## On the mean nearest-neighbour distance and density of states near the Fermi level of crystals of space group R3m

Collected below are the mean nearest-neighbour distance and density of states near the Fermi level of 11 crystals of space group R3m, obtained from PBEsol calculations carried out with VASP. The mean atomic mass is not a calculated result. It follows directly from the chemical formula.

```
crystal	mean nearest-neighbour distance (Å)	mean atomic mass (u)	DOS within 0.2 eV of the Fermi level (states/eV per atom)
TaGaGeC	2.0945	83.83	0.503
AlB4As5	2.1011	44.48	0.094
Si3Ge2Sn2C3	2.1250	50.30	0.179
Co3Sn2SeO	2.1542	72.74	0.455
MgCu4SeS4	2.2494	48.57	0.727
GaBSb2	2.3764	81.01	0.065
YAuSeO	2.3840	95.21	0.233
CaAg4SbP	2.7171	89.18	0.156
BaZrPCl	2.7505	73.74	0.422
MgAu2Sn2Pb	2.7963	143.81	0.418
Ag3Au3Pb2	2.9189	166.12	0.272
```

Crystals with a larger mean nearest-neighbour distance tend to have a higher mean atomic mass as well. Counter to this trend, the mean nearest-neighbour distance of MgCu4SeS4 (2.2494 Å) is larger than that of TaGaGeC (2.0945 Å), and yet the mean atomic mass of MgCu4SeS4 (48.57 u) is lower than that of TaGaGeC (83.83 u). The mean nearest-neighbour distance ranges from 2.0945 Å for TaGaGeC to 2.9189 Å for Ag3Au3Pb2.

Calculations of this kind do not show whether all of these crystals can be made. Some of them exist only on paper.